## Crystals that contain tin: formation energy and minimum direct gap

The following values are calculated, not measured: formation energy and minimum direct gap for 9 crystals that contain tin, obtained with PBE in SIESTA.

```
crystal,structure,formation energy (eV/atom),minimum direct gap (eV)
Li3SnC2,Imm2,0.48,0.85
HfSnO4,Pmn2_1,-2.49,1.87
SrGaSnH,P3m1,-0.52,0.37
K4SnTe4,P-43m,-0.82,0.71
Si14GeSn,P-42m,0.04,0.33
HfCd2SnO6,I4/m,-1.88,1.12
Mg4SiGe2SnN8,P1,-0.73,2.34
ZrHfNi2Sn2,R3m,-0.61,0.94
Hf3SnO8,P-4m2,-2.99,2.19
```

On the whole, the minimum direct gap runs against the formation energy: where the formation energy is higher, the minimum direct gap is usually smaller. One departure from the trend: Li3SnC2 has a higher formation energy than SrGaSnH (0.48 eV/atom versus -0.52 eV/atom), while its minimum direct gap is larger (0.85 eV versus 0.37 eV).